Crystals of space group P3m1 that contain sulfur: transverse speed of sound and mean nearest-neighbour distance

I ran MACE-MPA-0 calculations in MACE 0.3.16 for 12 crystals of space group P3m1 that contain sulfur, and the table gives the resulting transverse speed of sound and mean nearest-neighbour distance.

```
crystal     transverse speed of sound (km/s)  mean nearest-neighbour distance (Å)
Pb2SeS                                 1.435                                2.945
Cd4Hg2Te5S                             1.431                                2.800
Hg3TeSeS                               1.367                                2.696
Cd3TeSeS                               1.622                                2.672
Cd3Hg3SeS5                             1.534                                2.595
MgCdSeS                                2.006                                2.570
Zn4TeSe2S                              2.142                                2.467
Zn3TeSeS                               2.137                                2.455
Zn5CdTeS5                              2.117                                2.407
Zn4TeS3                                2.315                                2.384
Be2CdHgS4                              2.243                                2.229
NaCu4SO3                               1.823                                2.026
```

At the upper end of the transverse speed of sound values is Zn4TeS3 with 2.315 km/s. At the lower end is Hg3TeSeS with 1.367 km/s. There is a general tendency for the transverse speed of sound to be lower in crystals whose mean nearest-neighbour distance is larger, with some departures. An exception is Zn4TeSe2S: its mean nearest-neighbour distance (2.467 Å) is larger than that of NaCu4SO3 (2.026 Å), yet its transverse speed of sound (2.142 km/s) is higher than that of NaCu4SO3 (1.823 km/s). The transverse speed of sound falls at every step of the series Zn3TeSeS 2.137 km/s, Cd3TeSeS 1.622 km/s, Hg3TeSeS 1.367 km/s, in which one element descends its group. Cd3Hg3SeS5 and MgCdSeS are practically equal in mean nearest-neighbour distance (2.595 Å, 2.570 Å) yet differ clearly in transverse speed of sound (1.534 km/s, 2.006 km/s).